## Data brief on crystals that contain indium: volume per atom and density

For 9 crystals that contain indium, I give the volume per atom and density below. These are calculated values, obtained with PBE as implemented in CP2K 2026.2. The column for mean atomic mass is derived from each formula, not computed.

| crystal | mean atomic mass (u) | volume per atom (Å³) | density (g/cm³) |
|---|---|---|---|
| In5Ag4Au3 (Cm) | 133 | 21.1 | 10.5 |
| InHgO (Cmme) | 110 | 24.1 | 7.6 |
| InSn2N (P6_3/mmc) | 92 | 22.0 | 6.9 |
| GaIn3As4 (Pmm2) | 89 | 28.4 | 5.2 |
| In2Ni3Cu3 (R-3m) | 75 | 13.9 | 8.9 |
| InAgO2 (R-3m) | 64 | 15.6 | 6.8 |
| AlInAsP (R3m) | 62 | 25.0 | 4.1 |
| ScGa3In4N8 (Pm) | 52 | 14.4 | 5.9 |
| NaInO2 (R-3m) | 42 | 13.1 | 5.4 |

I find the highest density for In5Ag4Au3 (10.5 g/cm³) and the lowest for AlInAsP (4.1 g/cm³). Crystals with a higher density mostly have a higher mean atomic mass as well, though not in every case. In2Ni3Cu3 and InSn2N do not fit the tendency. With 8.9 g/cm³ against 6.9 g/cm³, In2Ni3Cu3 has the higher density, while its mean atomic mass of 75 u is lower than the 92 u of InSn2N. InSn2N is the less dense crystal despite its heavier atoms. The reason is its volume per atom, 22.0 Å³ compared with 13.9 Å³ for In2Ni3Cu3, which more than offsets the extra mass.